We calculate the band gaps of 10 crystals that contain gallium with LDA, using GPAW 26.7.0, and collect the values in the table below. All calculations use structures relaxed beforehand with r2SCAN+rVV10. The calculations do not produce the mean atomic mass. It comes directly from the chemical formula.

| crystal | band gap (eV) | mean atomic mass (u) |
|---|---|---|
| Ga2GeBi2Te7 (P3m1) | 0.000 | 127 |
| GaGeBi3Se7 (P3m1) | 0.150 | 110 |
| GaGeTe3 (P-31m) | 0.000 | 105 |
| Ga3Sb2As3N4 (P3m1) | 0.000 | 61 |
| GaIn2N3 (Cmcm) | 0.177 | 57 |
| Ga4SbN3 (P3m1) | 0.000 | 55 |
| Ga2Ge2S5 (P-3m1) | 0.000 | 49 |
| GaBN2 (P-62m) | 2.194 | 27 |
| GaB2PN2 (Amm2) | 0.877 | 25 |
| GaB2N3 (Amm2) | 3.085 | 22 |

Crystals with a higher mean atomic mass mostly have a smaller band gap. Counter to this tendency, the band gap of GaGeBi3Se7 (0.150 eV) is larger than that of Ga4SbN3 (0.000 eV), even though the mean atomic mass of GaGeBi3Se7 is higher (110 u vs 55 u). Averaged over the 3 crystals that contain boron, the band gap is 2.052 eV, compared with 0.047 eV for the rest.

LDA usually gives band gaps below the measured values.